## Surface energy and band gap of films with (11-20) faces

Calculations with PBE in VASP gave the surface energy and band gap of the 14 films with (11-20) faces listed here.

```
crystal	crystal structure	film	surface energy (J/m²)	band gap (eV)
BaMnO3(11-20)	P6_3/mmc	8.6 Å	0.77	0.0
TiAl(11-20)	WC type	10.1 Å	1.47	0.0
NaS(11-20)	P6_3/mmc	9.0 Å	0.38	1.4
SiGe4C3(11-20)	P3m1	8.4 Å	0.70	0.0
CrAgSe2(11-20)	R3m	7.5 Å	0.44	0.0
K4NaCl5(11-20)	R-3m	8.8 Å	0.24	4.3
CaAlSi(11-20)	P-6m2	4.2 Å	1.01	0.0
MgPbTeSe(11-20)	R3m	6.4 Å	0.43	0.8
GaInN2(11-20)	R-3m	9.5 Å	1.16	0.0
TaC(11-20)	WC type	6.1 Å	2.49	0.0
Cs3HBr2(11-20)	P-6m2	9.8 Å	0.13	2.5
TaNbC2(11-20)	R-3m	9.5 Å	3.09	0.0
TaInS2(11-20)	P-6m2	10.0 Å	1.00	0.0
Zn5Te2Se2S(11-20)	R3m	6.2 Å	0.26	1.8
```

Crystals with a higher surface energy mostly had a smaller band gap. K4NaCl5(11-20) and Cs3HBr2(11-20) did not follow this tendency. K4NaCl5(11-20) had the higher surface energy of the two (0.24 J/m² against 0.13 J/m²), but its band gap of 4.3 eV was larger than the 2.5 eV of Cs3HBr2(11-20).